Table of density of states near the Fermi level, mean nearest-neighbour distance and formation energy for crystals of two elements

This table lists the density of states near the Fermi level, mean nearest-neighbour distance and formation energy of 6 crystals of two elements. All values were calculated with PBE+D3(BJ) in ABINIT.

```
crystal	structure	DOS within 0.2 eV of the Fermi level (states/eV per atom)	mean nearest-neighbour distance (Å)	formation energy (eV/atom)
InSe	rock salt	0.491	2.9185	-0.46
GaS	zinc blende	0.775	2.5236	-0.27
SiS2	P6_3/mmc	0.136	2.3564	-0.26
P5Br2	R-3m	0.380	2.4832	0.09
P5I2	R-3m	0.340	2.5444	0.14
SiC	WC type	0.288	2.0741	0.94
```

The mean nearest-neighbour distance spans a range from 2.0741 Å for SiC to 2.9185 Å for InSe. In most cases a higher density of states near the Fermi level goes with a larger mean nearest-neighbour distance. The tendency does not always hold. For GaS the density of states near the Fermi level is 0.775 states/eV per atom, for InSe it is 0.491 states/eV per atom. The mean nearest-neighbour distance of GaS is 2.5236 Å, which is smaller than the 2.9185 Å of InSe.